For 12 films that contain oxygen, the table gives minimum direct gap, electron affinity and ionisation energy. The values come from LDA calculations run in GPAW 26.7.0. The structures used here had earlier been relaxed with r2SCAN.

\begin{tabular}{lrrrrr}
\hline
crystal & crystal structure & film & minimum direct gap (eV) & electron affinity (eV) & ionisation energy (eV) \\
\hline
HfSnO4(001) & P2\_1/c & 8.0 Å & 2.20 & 4.7 & 6.9 \\
GeO2(100) & rutile & 8.9 Å & 2.18 & 6.5 & 8.6 \\
NbBiO4(110) & Cmc2\_1 & 11.3 Å & 2.57 & 4.3 & 6.8 \\
CsClO4(001) & F-43m & 4.0 Å & 5.56 & 1.6 & 7.1 \\
ZrGeO4(010) & P2\_1/c & 4.7 Å & 2.75 & 5.1 & 7.8 \\
TiO2(001) & Pbcn & 7.3 Å & 2.10 & 4.9 & 7.0 \\
Ga2O3(0001) & R-3c & 11.2 Å & 2.83 & 4.2 & 7.0 \\
BSbO4(100) & I-4 & 7.2 Å & 2.79 & 4.1 & 6.8 \\
MgSiO3(001) & C2/c & 4.9 Å & 3.40 & 2.7 & 6.1 \\
SiO2(001) & rutile & 12.1 Å & 2.60 & 4.3 & 6.9 \\
BaTeO3(001) & P2\_1/m & 13.5 Å & 2.84 & 2.7 & 5.4 \\
MgZnO2(11-20) & P-6m2 & 7.0 Å & 2.34 & 3.9 & 5.2 \\
\hline
\end{tabular}

Of all entries, GeO2(100) has the largest electron affinity (6.5 eV) and CsClO4(001) the smallest (1.6 eV). As a rule, the entries with a larger minimum direct gap are those with a smaller electron affinity. Compare ZrGeO4(010) with MgZnO2(11-20). ZrGeO4(010) has the larger minimum direct gap, 2.75 eV against 2.34 eV, and still its electron affinity of 5.1 eV is larger than the 3.9 eV of MgZnO2(11-20).